### Comparing ionisation energy and band gap among films with (11-20) faces

The table summarizes LDA results from SIESTA 5.4.2 for the ionisation energy and band gap of 9 films with (11-20) faces.

```
crystal,crystal structure,film,ionisation energy (eV),band gap (eV)
AlGa2As3(11-20),–,"8 Å, As at the surface",5.247,1.09
Mg4Se3S(11-20),R3m,10.3 Å,6.280,2.82
Ge3Sn(11-20),R3m,"8.5 Å, H-capped",4.538,0.77
AlP(11-20),wurtzite,7.7 Å,5.825,1.82
SrCdF4(11-20),R-3m,7.9 Å,6.769,4.08
ZnSiN2(11-20),P3m1,7.6 Å,5.338,1.22
ScInCdO4(11-20),R3m,5.1 Å,5.533,1.43
GeTe(11-20),R3m,12.7 Å,4.883,0.65
ZnSe(11-20),wurtzite,4.0 Å,6.190,3.13
```

Looking down the table, the crystals with a larger band gap mostly show a higher ionisation energy as well. Still, there are departures from the trend, such as Ge3Sn(11-20) and GeTe(11-20). Here Ge3Sn(11-20) has the larger band gap, at 0.77 eV against 0.65 eV, while its ionisation energy is lower, at 4.538 eV against 4.883 eV. The band gap spans from 0.65 eV for GeTe(11-20) up to 4.08 eV for SrCdF4(11-20).